For 11 crystals of two elements, the density, mean nearest-neighbour distance and net spin moment per atom were calculated with PBEsol using GPAW 26.7.0, and the results are collected in the table below.

```
crystal,structure,density (g/cm³),mean nearest-neighbour distance (Å),net moment per atom (μB)
CoPt3,Cu3Au type,19.0,2.71,0.7
Ni3Pt,P4/mmm,13.2,2.48,0.5
FePd,CsCl type,9.9,2.60,1.7
MnRh,CsCl type,9.7,2.59,2.0
InNi3,Cu3Au type,9.7,2.60,0.2
Ni3Cu,P-6m2,9.3,2.45,0.4
CoCu3,Pmmm,9.3,2.46,0.4
Fe3Sn,P6_3/mmc,9.0,2.51,1.6
MnFe3,R-3m,8.5,2.40,1.8
NiO,Cmc2_1,5.8,1.91,0.8
VO2,rutile,4.7,1.91,0.3
```

On the whole, the mean nearest-neighbour distance tends to rise with the density. The tendency does not hold for Ni3Pt and InNi3. The density is 13.2 g/cm³ for Ni3Pt and 9.7 g/cm³ for InNi3, while the mean nearest-neighbour distance is 2.48 Å and 2.60 Å respectively, so the mean nearest-neighbour distance of Ni3Pt is smaller.